**A table of longitudinal speed of sound and transverse speed of sound for crystals that contain thallium**

This table gathers 7 crystals that contain thallium and gives the longitudinal speed of sound and transverse speed of sound of each, as MACE-MPA-0 predicts them in MACE.

| crystal | longitudinal speed of sound (km/s) | transverse speed of sound (km/s) |
|---|---|---|
| TlAgTe (P4/nmm) | 1.946 | 0.7 |
| TlAgS (Pnma) | 2.297 | 1.1 |
| GdTlTeSe (R3m) | 2.748 | 1.6 |
| Y2Tl2S3O (Pm) | 3.019 | 1.7 |
| KTl2Bi3S6 (C2/m) | 3.221 | 1.8 |
| Mg2InTlH6 (P4/mmm) | 3.752 | 2.1 |
| VMn2Tl (Heusler) | 4.198 | 2.3 |

Ordered by transverse speed of sound, the crystals fall in exactly the same sequence as when ordered by longitudinal speed of sound, without a single exception. The highest transverse speed of sound belongs to VMn2Tl (2.3 km/s) and the lowest to TlAgTe (0.7 km/s).